The band gap, mean nearest-neighbour distance and Poisson's ratio of crystals of space group R3m

For 6 crystals of space group R3m, the band gap, mean nearest-neighbour distance and Poisson's ratio were calculated with PBE+D3(BJ), using VASP 6.6.1. The results are collected in the table that follows.

```json
[
  {"crystal": "BiSbTe2Se", "band gap (eV)": 0.203, "mean nearest-neighbour distance (Å)": 3.02, "Poisson's ratio": 0.24},
  {"crystal": "Mg2AsBr", "band gap (eV)": 0.160, "mean nearest-neighbour distance (Å)": 2.55, "Poisson's ratio": 0.34},
  {"crystal": "NbS2", "band gap (eV)": 0.000, "mean nearest-neighbour distance (Å)": 2.46, "Poisson's ratio": 0.26},
  {"crystal": "TaS2", "band gap (eV)": 0.000, "mean nearest-neighbour distance (Å)": 2.46, "Poisson's ratio": 0.25},
  {"crystal": "InSbTe2Se", "band gap (eV)": 0.000, "mean nearest-neighbour distance (Å)": 2.93, "Poisson's ratio": 0.36},
  {"crystal": "MoSeS", "band gap (eV)": 0.673, "mean nearest-neighbour distance (Å)": 2.44, "Poisson's ratio": 0.20}
]
```

A mean band gap of 0.292 eV is found for the 3 entries that contain selenium, compared with 0.053 eV for the rest. As a rule, though not without exceptions, the Poisson's ratio falls as the band gap rises. The tendency does not hold everywhere. For Mg2AsBr, the band gap is 0.160 eV, above the 0.000 eV of TaS2, but the Poisson's ratio of Mg2AsBr, 0.34, is higher than that of TaS2, 0.25.

Band gaps calculated with PBE+D3(BJ) are usually smaller than those measured.